**Crystals that contain vanadium: calculated net spin moments per atom**

For 11 crystals that contain vanadium, the net spin moments per atom given in the table were obtained from LDA calculations performed with GPAW. The crystal structures used in these calculations had previously been relaxed at the r2SCAN+D3(BJ) level. Unlike the other columns, the mean atomic mass was obtained from the formula rather than from the calculations.

```
crystal            mean atomic mass (u)  net moment per atom (μB)
VP2S6 (R3)                         33.9                     0.111
VSnSe4 (P2/m)                      80.9                     0.133
VSnSe2S2 (Pm)                      65.3                     0.112
VClO (Pmmn)                        34.1                     0.667
VI2Cl2 (Cmmm)                      75.1                     0.200
VSnSe2S2 (P3m1)                    65.3                     0.171
V3SnSe8 (P-3m1)                    75.3                     0.227
VSn3Se8 (P-3m1)                    86.6                     0.093
VPt2Te3Se3 (P3m1)                 117.9                     0.166
VPtTe4 (P2/m)                     126.1                     0.257
VSe2 (CdI2 type)                   69.6                     0.192
```

No systematic connection between the net spin moment per atom and the mean atomic mass is apparent in these data. A mean net spin moment per atom of 0.156 μB is found for the 7 crystals that contain selenium, against 0.309 μB for the remaining crystals.